In this example we computed the band gap and mean nearest-neighbour distance of 11 sheets that contain selenium. Every calculation used RPBE and was run in VASP.

```
crystal,band gap (eV),mean nearest-neighbour distance (Å)
TiSeS,0.0,2.49
SnTeSe,0.0,2.92
NbSnSe4,0.0,2.66
WTeSe,1.3,2.63
TiTeSe,0.3,2.67
ReTeSe,0.0,2.60
GeSnSe2,1.3,2.64
In2SeS,1.4,2.64
WSeS,0.0,2.49
BiSb3Se6,0.7,2.78
GeSeS,0.2,2.51
```

We also compared the mean nearest-neighbour distance with the band gap, but in this table the two showed no clear relation.